# Table of minimum direct gap and ionisation energy for films that contain selenium

The following minimum direct gap and ionisation energy of 13 films that contain selenium were calculated with CP2K at the LDA level. All crystal structures are those relaxed with PBE before the present runs.

```
crystal               crystal structure    film  minimum direct gap (eV)  ionisation energy (eV)
BiSb3Te4Se2(010)                     Cm   6.3 Å                    0.588                     5.1
SnPb4Se5(11-20)                    R-3m   8.7 Å                    0.888                     4.9
Mg2Zn3SnSe3S3(10-10)               P31m  12.1 Å                    1.407                     5.1
Zn2Hg2TeSe2S(11-20)                 R3m  10.7 Å                    0.762                     5.5
ZnCd2SeS2(11-20)                   P3m1   6.2 Å                    1.663                     6.0
MgZnSeS(11-20)                     P3m1  12.1 Å                    2.113                     6.1
ZnCdSe2(11-20)                      R3m  12.6 Å                    1.161                     5.8
Pb2SeS(110)                        P4mm   9.2 Å                    0.826                     4.9
GaInTeSe(100)                        C2   8.4 Å                    1.056                     5.1
Ge5Te3SeS(010)                       Cm   6.2 Å                    0.785                     5.2
ZnCd3Se2S2(010)                      Cm   6.3 Å                    1.562                     5.9
Zn5Te2Se2S(11-20)                   R3m   6.2 Å                    1.774                     5.7
MgHg2Te2Se(100)                   I-4m2   4.6 Å                    1.284                     5.6
```

The minimum direct gaps span 0.588 eV (BiSb3Te4Se2(010)) to 2.113 eV (MgZnSeS(11-20)). Crystals with a larger minimum direct gap mostly have a higher ionisation energy as well, though not without exception. SnPb4Se5(11-20) and Zn2Hg2TeSe2S(11-20) go against this tendency: SnPb4Se5(11-20) has the larger minimum direct gap (0.888 eV against 0.762 eV), yet its ionisation energy is lower (4.9 eV against 5.5 eV). Averaged over the 7 crystals that contain zinc, the minimum direct gap is 1.492 eV, compared with 0.904 eV for the rest.